Effective hole mass, band gap and effective electron mass of crystals that contain thallium

We look at the effective hole mass, band gap and effective electron mass of 11 crystals that contain thallium. The numbers are calculated, not measured. The method is r2SCAN, and the program is VASP. The geometries come from an earlier relaxation with PBEsol. Unlike the other columns, the mean atomic mass is not computed. It is taken from the formula.

| crystal | structure | hole mass (mₑ) | band gap (eV) | mean atomic mass (u) | electron mass (mₑ) |
|---|---|---|---|---|---|
| KMnTlF4 | I4mm | 1.237 | 1.706 | 53 | 0.670 |
| LiInTl2Cl6 | P4/mmm | 1.173 | 2.129 | 74 | 0.600 |
| Cs2InTlH6 | Fm-3m | 0.236 | 0.387 | 59 | 0.407 |
| Tl3SbS3 | R3m | 0.383 | 1.486 | 119 | 0.392 |
| Ga2Tl2TeSeS2 | Pma2 | 0.494 | 0.662 | 102 | 0.362 |
| Ga2Tl2SeS3 | Pma2 | 0.582 | 0.854 | 90 | 0.346 |
| LiTl2BiCl6 | P4/mmm | 0.211 | 1.908 | 84 | 0.208 |
| Tl2HgSiTe4 | I-42m | 0.416 | 0.456 | 143 | 0.161 |
| Ga2Tl2Te3Se | Pma2 | 0.402 | 0.404 | 126 | 0.155 |
| TlBiTeSe | R3m | 0.123 | 0.430 | 155 | 0.124 |
| In2TlP3 | P3m1 | 0.073 | 0.314 | 88 | 0.027 |

A larger effective hole mass usually means a larger effective electron mass in this table. The link is a tendency, not an exact one. One exception is Ga2Tl2SeS3 against Cs2InTlH6. Ga2Tl2SeS3 has the larger effective hole mass (0.582 mₑ against 0.236 mₑ). Yet its effective electron mass is smaller: 0.346 mₑ against 0.407 mₑ. The effective hole mass is largest for KMnTlF4 (1.237 mₑ). It is smallest for In2TlP3 (0.073 mₑ). Keep one limit in mind. Such calculations cannot show that every crystal here can be made. Some have only been described on paper.